I ran 10 crystals of space group I-42m through MACE at the MACE-MPA-0+D3(BJ) level. The table gives their lattice parameter a and Debye temperature.

| crystal | a (Å) | elastic Debye temperature (K) |
|---|---|---|
| Zr2GeSnO8 | 5.04 | 514.2 |
| KYSi2O6 | 5.09 | 889.6 |
| LiMg2AlSe4 | 5.86 | 268.7 |
| Mg2AlAgSe4 | 5.99 | 224.2 |
| Cu2HgSiTe4 | 6.13 | 187.9 |
| AlCd2CuTe4 | 6.28 | 173.0 |
| Ag2HgSiTe4 | 6.36 | 136.0 |
| Au2HgSiTe4 | 6.37 | 114.7 |
| LiAlCd2Te4 | 6.46 | 161.2 |
| AlCd2AgTe4 | 6.50 | 155.3 |

Au2HgSiTe4 has the lowest Debye temperature here, 114.7 K. At the other end is KYSi2O6, with 889.6 K. Lattice parameter a and Debye temperature tend to go opposite ways. Where the lattice parameter a is larger, the Debye temperature is usually lower. LiAlCd2Te4 and Ag2HgSiTe4 go against this. LiAlCd2Te4 has the larger lattice parameter a of the two (6.46 Å against 6.36 Å), but its Debye temperature is higher: 161.2 K against 136.0 K. The series Cu2HgSiTe4 187.9 K, Ag2HgSiTe4 136.0 K, Au2HgSiTe4 114.7 K changes just one element, down a group. The Debye temperature drops each time. I split the table. The 6 crystals that contain tellurium average 154.7 K in Debye temperature. The remaining ones average 474.2 K.